The following table gives calculated density of states near the Fermi level, Fermi velocity and maximum atomic spin moment for 11 crystals that contain iron. The calculations used LDA and were carried out with FLEUR. All calculations start from structures previously relaxed with PBEsol. The mean atomic mass is not a calculated result. It follows directly from the chemical formula.

| crystal | DOS within 0.2 eV of the Fermi level (states/eV per atom) | mean atomic mass (u) | mean Fermi velocity (×10⁵ m/s) | max. spin moment of an atom (μB) |
|---|---|---|---|---|
| Fe2PI (R-3m) | 1.1 | 67 | 2.04 | 0.77 |
| HfFeCoNi (Pmm2) | 1.0 | 88 | 2.14 | 2.43 |
| VCdFe2 (Heusler) | 0.9 | 69 | 1.71 | 0.73 |
| Fe3Pd (Cu3Au type) | 1.5 | 68 | 2.67 | 2.48 |
| Fe3Au (Cu3Au type) | 1.1 | 91 | 3.32 | 2.50 |
| FeCoB2 (Amm2) | 0.7 | 34 | 1.90 | 0.67 |
| GaFe2Ru (Heusler) | 1.3 | 71 | 1.97 | 1.92 |
| Fe2CoNi (P2/m) | 1.2 | 57 | 2.42 | 2.40 |
| Fe2PdPt (Pmmm) | 0.7 | 103 | 4.17 | 2.80 |
| VFeN2 (P-4m2) | 0.9 | 34 | 2.02 | 0.00 |
| FePt (CsCl type) | 1.5 | 125 | 2.92 | 2.85 |

FePt shows the largest maximum atomic spin moment in the set, 2.85 μB, while VFeN2 shows the smallest, 0.00 μB. Crystals with a larger maximum atomic spin moment tend to have a higher Fermi velocity as well, although the relation is not strict.

The tendency does not hold for VCdFe2 and VFeN2. Although the maximum atomic spin moment of VCdFe2 is larger (0.73 μB compared with 0.00 μB), its Fermi velocity, 1.71 ×10⁵ m/s, is lower than that of VFeN2, 2.02 ×10⁵ m/s. Although their maximum atomic spin moment is almost equal, 2.80 μB for Fe2PdPt and 2.85 μB for FePt, the Fermi velocity differs markedly: 4.17 ×10⁵ m/s against 2.92 ×10⁵ m/s.